This file holds density and lattice parameter a for 9 crystals of space group Pmmm that contain nitrogen. The values come from r2SCAN calculations run in the unnamed plane-wave code. Note on mean atomic mass: it is derived from the formula alone.

```
crystal     mean atomic mass (u)  density (g/cm³)   a (Å)
Zr2Pb2N3F3                  69.6             7.67  4.0950
Hf2Pb2N3F3                  87.0             9.78  4.0664
Ti2Pb2N3F3                  60.9             7.73  3.9599
Sc3InN4                     38.2             5.42  3.2163
Sc2AlInN4                   36.0             5.44  3.1120
HfTi3N4                     47.3             7.77  3.0632
Ti4CN3                      30.7             5.29  3.0084
Ti3MoN4                     36.9             6.38  2.9875
Al3InN4                     31.5             5.53  2.9616
```

Hf2Pb2N3F3 has the highest density in the table, 9.78 g/cm³. Ti4CN3 has the lowest density, 5.29 g/cm³. In most cases, the density is higher where the mean atomic mass is higher. This is a tendency, not a rule. Zr2Pb2N3F3 is an exception. Its mean atomic mass is higher than that of HfTi3N4 (69.6 u against 47.3 u). Yet its density is lower: 7.67 g/cm³ against 7.77 g/cm³.